### Results for crystals that contain arsenic: band gaps

Using the unnamed code with HSEsol, I calculated the band gaps of 9 crystals that contain arsenic, as listed below. The geometries came from an earlier relaxation with PBEsol. The mean atomic mass was not a result of the calculations but followed from the formula.

| crystal | structure | mean atomic mass (u) | band gap (eV) |
|---|---|---|---|
| In3Sb2As | P3m1 | 110 | 0.0 |
| Ga4InAs5 | R3m | 77 | 0.8 |
| Rb2Li2AsBr | R3m | 57 | 0.8 |
| Ga2In3As2P3 | R3m | 73 | 0.8 |
| K2Li2AsBr | R3m | 41 | 0.9 |
| Al6Sb3As2P | P31m | 59 | 0.9 |
| Ba2Zn3As2O2 | I4/mmm | 73 | 1.0 |
| Al2InSb2As | Cm | 81 | 1.2 |
| Cu6Hg3As4S12 | R3 | 67 | 1.3 |

Cu6Hg3As4S12 had the largest band gap in the table (1.3 eV), and In3Sb2As had the smallest band gap (0.0 eV). Across these crystals, knowing the band gap told little about the mean atomic mass.